Formation energy, shear modulus and mean nearest-neighbour distance for crystals of space group P31m, as calculated

The table below lists the formation energy, shear modulus and mean nearest-neighbour distance of 13 crystals of space group P31m, all calculated with PBE in VASP 6.6.1.

| crystal | formation energy (eV/atom) | shear modulus (GPa) | mean nearest-neighbour distance (Å) |
|---|---|---|---|
| Mg3Cd3TeSe2S3 | −0.90 | 15.6 | 2.54 |
| Mg2Zn3CdSe3S3 | −0.87 | 21.2 | 2.46 |
| Mg3Cd3Te2SeS3 | −0.83 | 14.9 | 2.56 |
| Na2LiGa3Se3S3 | −0.76 | 18.1 | 2.61 |
| Al2GaB3P3N3 | −0.64 | 116.3 | 1.78 |
| Al6As3PN2 | −0.55 | 48.9 | 2.14 |
| Al2Ga3InP3N3 | −0.40 | 54.5 | 2.10 |
| Zn3Si2GeN6 | −0.31 | 85.3 | 1.81 |
| Al2In3BN6 | −0.29 | 72.7 | 1.83 |
| Al6Sb3As2P | −0.29 | 33.0 | 2.50 |
| Hf2TiSi3C6 | −0.11 | 69.7 | 1.95 |
| B6AsP2N3 | −0.11 | 162.9 | 1.71 |
| B6Sb3AsP2 | 0.18 | 105.2 | 2.06 |

The shear modulus and the mean nearest-neighbour distance tend to move in opposite directions: crystals with a higher shear modulus usually have a smaller mean nearest-neighbour distance. One exception: B6Sb3AsP2 has a higher shear modulus than Al2In3BN6 (105.2 GPa against 72.7 GPa), while its mean nearest-neighbour distance is larger (2.06 Å against 1.83 Å). Of all the crystals in the table, B6AsP2N3 has the highest shear modulus, 162.9 GPa, and Mg3Cd3Te2SeS3 the lowest, 14.9 GPa. Of the crystals in the table, 4 contain boron. Their mean shear modulus is 114.3 GPa, while that of the others is 40.1 GPa.